For 8 films with (111) faces, the table gives the mean nearest-neighbour distance, minimum direct gap, electron affinity and surface energy. The values come from calculations with PBEsol, carried out in VASP 6.6.1.

```
crystal        crystal structure    film  mean nearest-neighbour distance (Å)  minimum direct gap (eV)  electron affinity (eV)  surface energy (J/m²)
Cu2O(111)                  Pn-3m   7.3 Å                                 1.83                     0.61                     4.3                  0.927
Cs2SnCl6(111)              Fm-3m  17.9 Å                                 2.71                     2.72                     4.1                  0.067
PbF2(111)               fluorite   6.8 Å                                 2.41                     4.56                     2.0                  0.207
Li2Te(111)          antifluorite   3.7 Å                                 2.74                     3.15                     1.6                  0.293
Na2O(111)           antifluorite  12.8 Å                                 2.39                     1.65                     1.4                  0.373
CaF2(111)               fluorite   6.2 Å                                 2.33                     6.90                     1.4                  0.416
Rb2Se(111)          antifluorite  18.4 Å                                 3.44                     1.96                     1.3                  0.152
K2S(111)            antifluorite  12.7 Å                                 3.17                     2.27                     1.1                  0.189
```

Among these crystals, Rb2Se(111) reaches the largest mean nearest-neighbour distance. The crystal with the smallest mean nearest-neighbour distance is Cu2O(111). Where the mean nearest-neighbour distance is larger, the surface energy is usually lower. Compare K2S(111) with Cs2SnCl6(111). The mean nearest-neighbour distance is 3.17 Å for K2S(111) and 2.71 Å for Cs2SnCl6(111). The surface energy, however, is 0.189 J/m² for K2S(111) and 0.067 J/m² for Cs2SnCl6(111), so it is higher for K2S(111).